Below are 11 crystals of three elements with their Fermi velocity and density of states near the Fermi level, calculated with WC using FLEUR MaX-R8.1. All structures had been relaxed with PBEsol before these calculations. Unlike the other columns, the mean atomic mass needs no calculation. The formula gives it.

| crystal | mean atomic mass (u) | mean Fermi velocity (×10⁵ m/s) | DOS within 0.2 eV of the Fermi level (states/eV per atom) |
|---|---|---|---|
| WMoC (P3m1) | 97 | 6.583 | 0.464 |
| Fe2CoPd (P3m1) | 69 | 2.412 | 1.069 |
| In2AsN (P3m1) | 80 | 3.549 | 0.199 |
| In2SbN (P3m1) | 91 | 4.457 | 0.409 |
| InAgAu2 (F-43m) | 154 | 13.107 | 0.272 |
| VAlCo2 (Heusler) | 49 | 2.399 | 0.520 |
| Ag2PdSn (Heusler) | 110 | 9.325 | 0.348 |
| ScAlAg2 (Heusler) | 72 | 6.102 | 0.392 |
| TaNbN (P3m1) | 96 | 6.453 | 0.374 |
| Sc2SiGe (Amm2) | 48 | 4.315 | 0.507 |
| TiTaC (R3m) | 80 | 3.593 | 0.673 |

InAgAu2 has the highest Fermi velocity in the table, at 13.107 ×10⁵ m/s. VAlCo2 has the lowest Fermi velocity, at 2.399 ×10⁵ m/s. Ordering the crystals by rising mean atomic mass puts them roughly in order of rising Fermi velocity too. The tendency does not hold for Fe2CoPd and Sc2SiGe. With 69 u, Fe2CoPd has a higher mean atomic mass than Sc2SiGe (48 u), while its Fermi velocity, 2.412 ×10⁵ m/s, is lower than that of Sc2SiGe (4.315 ×10⁵ m/s).